## Computed minimum direct gaps for crystals that contain aluminium

We ran revPBE+D3(BJ) in GPAW on 7 crystals that contain aluminium. What came out is the minimum direct gaps you see in the table. Structures first, then these numbers. The structures were relaxed with PBEsol. Don't count the mean atomic mass as a result. It comes from the formula alone.

| crystal | mean atomic mass (u) | minimum direct gap (eV) |
|---|---|---|
| Al4GaP5 (Imm2) | 33.25 | 1.690 |
| AlInCu2O4 (P-6m2) | 41.61 | 1.094 |
| Al5BN6 (R3) | 19.15 | 4.406 |
| AlGa5As2P4 (Cm) | 54.11 | 1.513 |
| Al2SbAs (R3m) | 62.66 | 0.549 |
| AlGaO3 (R-3) | 28.94 | 4.296 |
| InAlSb2 (I-42d) | 96.33 | 0.706 |

The minimum direct gap runs from 0.549 eV for Al2SbAs up to 4.406 eV for Al5BN6. Now compare the minimum direct gap with the mean atomic mass. A larger minimum direct gap mostly comes with a lower mean atomic mass. The trend isn't perfect. Compare AlGa5As2P4 with AlInCu2O4. Minimum direct gap: 1.513 eV and 1.094 eV. Mean atomic mass: 54.11 u and 41.61 u. So AlGa5As2P4 has the larger minimum direct gap, but its mean atomic mass is higher.